# Calculated band gap and ionisation energy for films with (11-20) faces

Calculations with vdW-DF in SIESTA 5.4.2 give the band gap and ionisation energy shown here. The set holds 9 films with (11-20) faces. Before these calculations, the crystal structures had been relaxed with another method, PBEsol.

```
crystal	crystal structure	film	band gap (eV)	ionisation energy (eV)
NaInSe2(11-20)	R-3m	6.0 Å	0.9	4.62
K4PdPt(11-20)	R-3m	5.4 Å	1.0	2.17
B2PN(11-20)	R3m	5.8 Å	1.3	5.51
Na3LiS4(11-20)	P-6m2	8.6 Å	1.4	4.04
InGaZnO4(11-20)	R3m	8.3 Å	1.6	6.23
AlInO3(11-20)	R3c	10.3 Å	1.9	6.70
ZnGeO3(11-20)	R-3	7.5 Å	2.1	7.19
MgZn3O4(11-20)	P3m1	4.9 Å	2.2	5.64
GaAlN2(11-20)	P3m1	6.3 Å	2.4	5.88
```

The highest ionisation energy belongs to ZnGeO3(11-20) (7.19 eV). The lowest ionisation energy belongs to K4PdPt(11-20) (2.17 eV). There is a tendency here. Crystals with a larger band gap mostly show a higher ionisation energy too. One exception is MgZn3O4(11-20) compared with InGaZnO4(11-20). The band gap of MgZn3O4(11-20) is larger (2.2 eV against 1.6 eV). Its ionisation energy, 5.64 eV, is still lower than the 6.23 eV of InGaZnO4(11-20). Split the table in two. The 4 crystals that contain oxygen average 6.44 eV in ionisation energy, the others 4.44 eV.